We calculate the density and mean nearest-neighbour distance of 9 crystals that contain aluminium with GAM in VASP 6.6.1 and collect the values in the table below. The mean atomic mass is not a result of the calculations but follows from the formula.

\begin{tabular}{lrrr}
\hline
crystal & density (g/cm³) & mean nearest-neighbour distance (Å) & mean atomic mass (u) \\
\hline
AlWO4 (C2/m) & 7.457 & 1.9166 & 46 \\
Al8NiAg7 (Pm-3m) & 6.556 & 2.7063 & 64 \\
AlNi (CsCl type) & 5.912 & 2.5003 & 43 \\
AlGa3P2N2 (I4/mmm) & 5.062 & 2.3546 & 41 \\
AlFeO3 (R3c) & 4.500 & 1.9083 & 26 \\
Al3GaP2N2 (I4/mmm) & 3.975 & 2.2835 & 30 \\
Al5Sb3P2 (R3m) & 3.542 & 2.5043 & 56 \\
Al2PN (P4/mmm) & 3.373 & 2.2948 & 25 \\
Al6C3N2 (R-3m) & 3.039 & 1.9035 & 21 \\
\hline
\end{tabular}

The table shows a tendency for the mean nearest-neighbour distance to increase with the mean atomic mass. AlWO4 and AlGa3P2N2 go against this tendency: AlWO4 has the higher mean atomic mass (46 u against 41 u), yet its mean nearest-neighbour distance is smaller (1.9166 Å against 2.3546 Å).